**Effective electron mass, mean nearest-neighbour distance, density and minimum direct gap for a set of crystals of three elements**

For 8 crystals of three elements, the table gives effective electron mass, mean nearest-neighbour distance, density and minimum direct gap as calculated with PBE+D3(BJ) in CP2K 2026.2.

| crystal | structure | electron mass (mₑ) | mean nearest-neighbour distance (Å) | density (g/cm³) | minimum direct gap (eV) |
|---|---|---|---|---|---|
| GaInSe2 | R3m | 0.07 | 2.58 | 5.251 | 0.318 |
| Al4SbP3 | P-43m | 0.23 | 2.41 | 3.018 | 0.522 |
| Ga2AsP | P3m1 | 0.07 | 2.39 | 4.696 | 0.830 |
| SnTeO4 | Cmmm | 0.42 | 2.12 | 6.193 | 1.635 |
| CsAgF2 | R-3m | 0.46 | 2.65 | 5.684 | 2.012 |
| SnSiO4 | F222 | 0.61 | 1.74 | 3.403 | 2.582 |
| MgB2Cl8 | P-3m1 | 0.86 | 1.92 | 1.986 | 3.297 |
| MgB2F8 | P-3m1 | 0.66 | 1.46 | 2.438 | 8.069 |

CsAgF2 has the largest mean nearest-neighbour distance, 2.65 Å, and MgB2F8 the smallest, 1.46 Å. A larger minimum direct gap tends to go with a smaller mean nearest-neighbour distance. Against this tendency, CsAgF2 has a larger minimum direct gap than Al4SbP3 (2.012 eV against 0.522 eV) and yet a larger mean nearest-neighbour distance (2.65 Å against 2.41 Å).